The Poisson's ratio and shear modulus of crystals of space group I4_1/a

Using UPET 0.3.1, the Poisson's ratio and shear modulus of 6 crystals of space group I4_1/a were calculated with PET-OMat-S. The results are set out in the table below.

```
crystal,Poisson's ratio,shear modulus (GPa)
ZrV2H4,0.328,63.0
CdNi2O4,0.362,38.8
SrMn2O4,0.328,38.4
CaWO4,0.387,18.0
In4Ni,0.340,17.7
ZnCdF4,0.409,14.3
```

On the whole, the shear modulus is lower where the Poisson's ratio is higher, though the tendency is not without exceptions. An exception is CdNi2O4: its Poisson's ratio is higher than that of SrMn2O4 (0.362 against 0.328), yet its shear modulus is higher (38.8 GPa against 38.4 GPa). Of all the crystals listed, ZrV2H4 has the highest shear modulus (63.0 GPa) and ZnCdF4 the lowest (14.3 GPa).